Calculated formation energy and volume per atom of crystals that contain nitrogen

The formation energy and volume per atom of the 9 crystals that contain nitrogen in the following table are calculated values, obtained with rev-vdW-DF2 as implemented in VASP. The mean atomic mass needs no calculation of the crystal and is obtained from the formula alone.

```
crystal,formation energy (eV/atom),mean atomic mass (u),volume per atom (Å³)
CuAgGe4N6 (Amm2),0.76,45.5,12.6
Sb4BrN (P3m1),0.17,96.8,25.1
AlGa2SbN2 (P3m1),-0.48,52.7,16.3
GaAlN2 (Pmma),-0.61,31.2,15.5
B8AsN7 (Fmm2),-0.77,16.2,10.0
B8PN7 (Fmm2),-0.93,13.5,9.8
TiNbCr2N2 (P4mm),-1.03,45.5,10.8
AlB5N6 (Pm),-1.18,13.8,9.2
ScBN2 (Aem2),-1.35,20.9,9.7
```

There is a general tendency for the formation energy to be higher in crystals whose volume per atom is larger. This is not without exceptions. AlGa2SbN2, whose volume per atom of 16.3 Å³ is larger than that of CuAgGe4N6 (12.6 Å³), has a formation energy of -0.48 eV/atom, which is lower than the 0.76 eV/atom of CuAgGe4N6.